We calculated the shear modulus, density and lattice parameter a of 10 crystals of space group P312 with SevenNet-l3i5, using SevenNet, and list them in the following table.

| crystal | shear modulus (GPa) | density (g/cm³) | a (Å) |
|---|---|---|---|
| CrAl10W | 38 | 4.60 | 4.89 |
| Al10WMo | 34 | 4.92 | 4.92 |
| AlGaCu2O4 | 63 | 5.55 | 5.10 |
| SrMnTeO6 | 42 | 4.84 | 5.15 |
| PbSbAsO6 | 45 | 6.47 | 5.19 |
| GaBiTeO6 | 57 | 6.98 | 5.23 |
| SrBiSbO6 | 37 | 5.95 | 5.51 |
| MnZnTe2 | 9 | 6.45 | 7.17 |
| Mn3Zn2CdTe6 | 10 | 6.51 | 7.23 |
| MnCdTe2 | 10 | 6.56 | 7.39 |

A higher density mostly goes with a larger lattice parameter a, though not in every case. Exceptions exist. One is PbSbAsO6, whose density of 6.47 g/cm³ is higher than the 5.95 g/cm³ of SrBiSbO6, while its lattice parameter a of 5.19 Å is smaller than the 5.51 Å of SrBiSbO6. For PbSbAsO6 and MnZnTe2, the density is almost the same, 6.47 g/cm³ and 6.45 g/cm³, whereas the lattice parameter a is clearly different, 5.19 Å and 7.17 Å.

Whether each of these crystals can actually be made is not settled by such calculations, and some are known only in theory.